## Crystals that contain gallium and their calculated densities of states near the Fermi level

For 10 crystals that contain gallium, the table gives the densities of states near the Fermi level as obtained from r2SCAN calculations carried out with VASP 6.6.1. The atomic positions and cell shapes had already been relaxed with LDA before the present calculations. The mean atomic mass is simply obtained from the formula, whereas the other values come from the calculations.

```json
[
  {"crystal": "GaNi6Si (P4/mmm)", "mean atomic mass (u)": 56, "DOS within 0.2 eV of the Fermi level (states/eV per atom)": 0.894},
  {"crystal": "Mn6ZnGaN2 (Fm-3m)", "mean atomic mass (u)": 49, "DOS within 0.2 eV of the Fermi level (states/eV per atom)": 0.694},
  {"crystal": "Hf3Ga3In2 (P-6m2)", "mean atomic mass (u)": 122, "DOS within 0.2 eV of the Fermi level (states/eV per atom)": 0.492},
  {"crystal": "GaSbP2 (P3m1)", "mean atomic mass (u)": 63, "DOS within 0.2 eV of the Fermi level (states/eV per atom)": 0.354},
  {"crystal": "GaBSbAs (R3m)", "mean atomic mass (u)": 69, "DOS within 0.2 eV of the Fermi level (states/eV per atom)": 0.337},
  {"crystal": "GaSiGe2 (P2)", "mean atomic mass (u)": 61, "DOS within 0.2 eV of the Fermi level (states/eV per atom)": 0.329},
  {"crystal": "Ga3Au2Ir2Sn3 (Pm)", "mean atomic mass (u)": 134, "DOS within 0.2 eV of the Fermi level (states/eV per atom)": 0.258},
  {"crystal": "LiMg2Ga (Heusler)", "mean atomic mass (u)": 31, "DOS within 0.2 eV of the Fermi level (states/eV per atom)": 0.200},
  {"crystal": "Al2GaAsN2 (I-4m2)", "mean atomic mass (u)": 38, "DOS within 0.2 eV of the Fermi level (states/eV per atom)": 0.116},
  {"crystal": "GaInSbAs (R3m)", "mean atomic mass (u)": 95, "DOS within 0.2 eV of the Fermi level (states/eV per atom)": 0.070}
]
```

No clear trend links the mean atomic mass to the density of states near the Fermi level among the entries listed. The density of states near the Fermi level ranges from 0.070 states/eV per atom for GaInSbAs to 0.894 states/eV per atom for GaNi6Si. The 3 crystals that contain arsenic have a mean density of states near the Fermi level of 0.174 states/eV per atom, compared with 0.460 states/eV per atom for the rest.